The distance to the site's neighbours and change in volume per atom of 19 point defects in crystals that contain cobalt were calculated with EAM in LAMMPS 22 Jul 2025 and are gathered in the table that follows.

| crystal | crystal structure | defect | mean distance to neighbours (Å) | change in volume (%) |
|---|---|---|---|---|
| Co3Cu | P-6m2 | 3.7% Ni | 2.5070 | 0.0 |
| FeCo | CsCl type | Cu-doped, cell of 32 atoms | 2.4696 | 0.4 |
| Fe8CoNi7 | P2/m | 7.14% Cu | 2.5381 | 0.4 |
| Fe2Co3Cu3 | P-4m2 | 8.33% Ni | 2.5312 | 0.0 |
| Fe3CoNi8 | Pmmm | 12.5% Al | 2.5847 | 3.7 |
| Co2Pd | P-6m2 | 12.5% Au | 2.6449 | 0.6 |
| Fe2Co3Ni3 | Pmmm | 8.33% Pt | 2.5363 | 0.3 |
| Co2Cu | P2/m | 8.33% Pd | 2.5595 | 0.9 |
| FeCo2Ni | P4/mmm | 12.5% Cu | 2.5266 | 0.0 |
| CoCu2 | I4/mmm | 10% Fe | 2.5345 | 0.1 |
| FeCoPt2 | Cmmm | 25% Ni | 2.6216 | -0.2 |
| Co | hcp | 4.17% Ag, −1.2% biaxial strain in the (0001) plane | 2.5317 | 1.4 |
| CoCu | P-3m1 | 16.7% Ag | 2.6745 | 4.8 |
| FeCoNiPd | Pmmm | 25% Cu | 2.6079 | 0.4 |
| Fe4Co3Ni | P4/mmm | 8.33% Cu | 2.4749 | 0.4 |
| TaCo6W | P-6m2 | 16.7% Ni, +0.75% biaxial strain in the (0001) plane | 2.5546 | -0.2 |
| Fe2CoNi | Pmmm | 12.5% Pt | 2.5468 | 0.2 |
| TaCo2 | cubic Laves | 12.5% Mo | 2.8501 | -0.1 |
| Co13Pt3 | P-6m2 | Fe-doped, cell of 48 atoms | 2.5178 | -0.7 |

Within this table there is no discernible connection between the change in volume per atom and the distance to the site's neighbours. At 2.8501 Å, the distance to the site's neighbours of TaCo2 with 12.5% Mo is the largest listed, whereas that of Cu-doped FeCo, at 2.4696 Å, is the smallest.